Calculated band gap and static permittivity of crystals that contain aluminium

We report the band gap and static permittivity of 7 crystals that contain aluminium, calculated at the PBEsol+D3(BJ) level with the unnamed plane-wave code.

```
crystal	structure	band gap (eV)	static relative permittivity
AlAgS2	I-42d	1.916	8.1
AlGaAg2S4	I-4	1.472	8.9
AlCuO2	P6_3/mmc	2.044	9.6
AlCuS2	P6_3/mmc	1.177	9.9
AlAuS2	P6_3/mmc	1.266	10.7
AlAgO2	P6_3/mmc	1.611	10.8
ScAl2Ag3O6	C2/m	1.719	12.1
```

In this table, the band gap and the static permittivity show no clear relation. The mean static permittivity comes to 9.4 across the 4 crystals that contain sulfur, and to 10.8 across the others. The band gaps here, from PBEsol+D3(BJ), are likely smaller than measured values.